For 11 oxygen vacancies, the outward shift of the neighbours and maximum shift of a host atom were calculated with PBEsol in VASP 6.6.1 and collected in the table below.

\begin{tabular}{lrrrr}
\hline
crystal & crystal structure & defect & mean outward shift of neighbours (Å) & max. shift of a host atom (Å) \\
\hline
Al2SiO5 & Pnma & O vacancy (next to 1 Al and 1 Si), cell of 31 atoms & -0.281 & 0.29 \\
Rb2Sn2O3 & R-3m & O vacancy, cell of 27 atoms & -0.248 & 0.25 \\
MgSiO3 & C2/m & O vacancy (next to 1 Si), cell of 29 atoms & -0.161 & 0.16 \\
ZrHfO4 & Pmmn & O vacancy (site 3 of 4), cell of 47 atoms & -0.073 & 0.16 \\
LaNbO4 & I4\_1/a & O vacancy, cell of 23 atoms & -0.066 & 0.18 \\
MnInO3 & P6\_3/mmc & O vacancy (4-fold site), cell of 29 atoms & -0.061 & 0.09 \\
AlGa3O6 & Cm & O vacancy (site 4 of 6), cell of 29 atoms & -0.031 & 0.35 \\
La2YScO6 & Amm2 & O vacancy (next to 2 Sc), cell of 29 atoms & 0.000 & 0.10 \\
SnSiO4 & P2\_1 & O vacancy (site 3 of 4), cell of 23 atoms & 0.006 & 0.43 \\
HfWO5 & C2/m & O vacancy (next to 2 Hf and 1 W), cell of 27 atoms & 0.041 & 0.33 \\
Ba3ZrTi2O9 & P-3m1 & O vacancy (next to 2 Ti), cell of 29 atoms & 0.183 & 0.18 \\
\hline
\end{tabular}

In these data, the outward shift of the neighbours did not follow the maximum shift of a host atom in any recognisable way. The 3 crystals that contain silicon had a mean outward shift of the neighbours of -0.145 Å, the others a mean of -0.032 Å.